The following table gathers calculated density of states near the Fermi level, band gap and volume per atom for 8 crystals of space group Imm2. The calculations were performed in VASP at the TPSS level. The column giving the mean atomic mass is derived from the formula, not from the calculations.

\begin{tabular}{lrrrr}
\hline
crystal & DOS within 0.2 eV of the Fermi level (states/eV per atom) & mean atomic mass (u) & band gap (eV) & volume per atom (Å³) \\
\hline
Si5GeC4 & 0.10 & 26 & 0.000 & 11.9 \\
TiNbVN3 & 0.49 & 39 & 0.000 & 9.9 \\
TiNbCrN3 & 0.53 & 39 & 0.000 & 9.9 \\
TiNbMoN3 & 0.49 & 46 & 0.000 & 10.3 \\
Si2Ge2SnC & 0.24 & 55 & 0.000 & 19.5 \\
TiNbWN3 & 0.49 & 61 & 0.000 & 10.3 \\
Si2Ge2PbC & 0.34 & 70 & 0.000 & 21.8 \\
GePb5C4 & 0.11 & 116 & 0.000 & 21.8 \\
\hline
\end{tabular}

A larger volume per atom tends to go with a lower density of states near the Fermi level in this table. Compare Si2Ge2PbC with Si5GeC4. With 21.8 Å³ against 11.9 Å³, Si2Ge2PbC has a larger volume per atom, yet its density of states near the Fermi level of 0.34 states/eV per atom is higher than the 0.10 states/eV per atom of Si5GeC4. If one separates the 4 crystals that contain niobium from the others, the mean volume per atom is 10.1 Å³ in the first group and 18.8 Å³ in the second.